# Work function and surface energy of films with (100) faces that contain silver

The table below gives the calculated work function and surface energy of 15 films with (100) faces that contain silver, obtained with PBE in Quantum ESPRESSO.

| crystal | crystal structure | film | work function (eV) | surface energy (J/m²) |
|---|---|---|---|---|
| Ag3Pd(100) | Pnnm | 10.0 Å | 4.56 | 0.902 |
| NiCuAgSn(100) | Pmn2_1 | 8.9 Å | 4.47 | 0.821 |
| CuAg2Sn(100) | Pmmn | 4.7 Å | 4.41 | 0.640 |
| BaAgRhAs2(100) | I-4m2 | 4.4 Å | 4.33 | 0.476 |
| Al2CuAg(100) | Imm2 | 7.3 Å | 4.21 | 0.905 |
| AlCoAg(100) | I4mm | 5.8 Å | 4.20 | 1.640 |
| AlAg(100) | P2/m | 13.5 Å | 4.17 | 0.869 |
| InAg3(100) | I4/mmm | 6.3 Å | 4.14 | 0.750 |
| InAg(100) | C2/m | 12.0 Å | 4.10 | 0.443 |
| Al3Ag(100) | C2/m | 14.3 Å | 4.07 | 0.668 |
| In4NiAg(100) | I422 | 13.6 Å | 3.95 | 0.509 |
| In4CuAg(100) | I422 | 13.7 Å | 3.94 | 0.535 |
| Li2Ag5(100) | C2/m | 9.6 Å | 3.80 | 0.749 |
| Hf2Ag(100) | I4/mmm | 4.8 Å | 3.69 | 1.820 |
| CaAg2P2(100) | I4/mmm | 8.4 Å | 3.67 | 0.707 |

Ag3Pd(100) has the largest work function in the table (4.56 eV), and CaAg2P2(100) the smallest work function (3.67 eV). Across these crystals, the work function shows no clear trend with the surface energy.